## Crystals that contain copper: densities of states near the Fermi level

Here we collect the densities of states near the Fermi level of 7 crystals that contain copper. The values come from calculations with PBE+D3(BJ), run in GPAW. These calculations start from structures relaxed beforehand with PBEsol. The column for mean atomic mass does not come from the calculations. It is taken from the formula.

| crystal | structure | DOS within 0.2 eV of the Fermi level (states/eV per atom) | mean atomic mass (u) |
|---|---|---|---|
| CuAu | P4/mmm | 0.30 | 130 |
| Cu4SbAs | P4mm | 0.32 | 75 |
| Cu3SbSe4 | I-42m | 0.32 | 79 |
| CuSbTe2 | R-3m | 0.33 | 110 |
| Cu2PbAsP | P4mm | 0.34 | 88 |
| Zn3Cu3P4 | P-43m | 0.40 | 51 |
| LiCu4Sb2P | P4/mmm | 0.41 | 67 |

There is an inverse trend between the mean atomic mass and the density of states near the Fermi level. Crystals with a higher mean atomic mass mostly show a lower density of states near the Fermi level. Cu2PbAsP and Cu4SbAs break the pattern. The mean atomic mass is 88 u for Cu2PbAsP and 75 u for Cu4SbAs. The density of states near the Fermi level is 0.34 states/eV per atom for Cu2PbAsP and 0.32 states/eV per atom for Cu4SbAs, so that of Cu2PbAsP is higher.

The lowest density of states near the Fermi level belongs to CuAu (0.30 states/eV per atom). The highest belongs to LiCu4Sb2P (0.41 states/eV per atom). We can split the table in two. The 3 crystals that contain phosphorus average 0.38 states/eV per atom in density of states near the Fermi level. The others average 0.32 states/eV per atom.